Maximum shift of a host atom, outward shift of the neighbours and density of states near the Fermi level in point defects in crystals that contain tantalum

We calculated the maximum shift of a host atom, outward shift of the neighbours and density of states near the Fermi level of 10 point defects in crystals that contain tantalum. The method was PBEsol. The program was the unnamed code. The results are collected in the table below.

| crystal | crystal structure | defect | max. shift of a host atom (Å) | mean outward shift of neighbours (Å) | DOS within 0.4 eV of the Fermi level (states/eV per atom) |
|---|---|---|---|---|---|
| Ta3V | P2/m | V-on-Ta antisite (14-fold site), −0.8% biaxial strain in the (001) plane, cell of 32 atoms | 0.06 | -0.03 | 1.398 |
| Ta7Nb9 | Pm-3m | Ta vacancy (site 3 of 3), cell of 31 atoms | 0.16 | -0.16 | 1.200 |
| Ta2W2Si7Ge | Cm | Si vacancy (site 4 of 7), cell of 35 atoms | 0.18 | -0.02 | 0.278 |
| Ta6NbCu2Ru5 | Pm | Ru vacancy (site 1 of 5), cell of 27 atoms | 0.42 | -0.04 | 0.651 |
| Ti7TaC4 | R3m | Ti vacancy (site 3 of 3), cell of 23 atoms | 0.07 | 0.04 | 0.612 |
| ZrTa4C5 | R-3m | Zr-on-Ta antisite (site 2 of 2), cell of 40 atoms | 0.05 | 0.05 | 0.289 |
| TaWSi4 | Cmmm | Si-on-W antisite, cell of 36 atoms | 0.05 | 0.05 | 0.246 |
| TaNb4N5 | P-6m2 | Nb vacancy (site 1 of 2), cell of 39 atoms | 0.16 | 0.08 | 0.235 |
| LiTa2AgTe6 | C2/m | Te vacancy (next to 2 Ag, 3 Ta and 7 Te), cell of 29 atoms | 1.37 | -0.29 | 0.325 |
| HfTaN2 | Amm2 | N vacancy (site 1 of 2), cell of 35 atoms | 0.05 | 0.00 | 0.331 |

The density of states near the Fermi level and the outward shift of the neighbours tend to move in opposite directions. Where the density of states near the Fermi level is higher, the outward shift of the neighbours is usually smaller. A few crystals may not follow this. Be careful with this trend. For the V-on-Ta antisite in Ta3V, the density of states near the Fermi level is 1.398 states/eV per atom and the outward shift of the neighbours is -0.03 Å. For the Te vacancy in LiTa2AgTe6, the density of states near the Fermi level is 0.325 states/eV per atom and the outward shift of the neighbours is -0.29 Å. Here the higher density of states near the Fermi level comes with an outward shift of the neighbours that is larger.

The density of states near the Fermi level hardly differs between the Te vacancy in LiTa2AgTe6 (0.325 states/eV per atom) and the N vacancy in HfTaN2 (0.331 states/eV per atom). The outward shift of the neighbours differs clearly: -0.29 Å for the Te vacancy in LiTa2AgTe6, 0.00 Å for the N vacancy in HfTaN2. Let us start with the outward shift of the neighbours. The Nb vacancy in TaNb4N5 has the largest outward shift of the neighbours in the table, at 0.08 Å. The Te vacancy in LiTa2AgTe6 has the smallest, at -0.29 Å.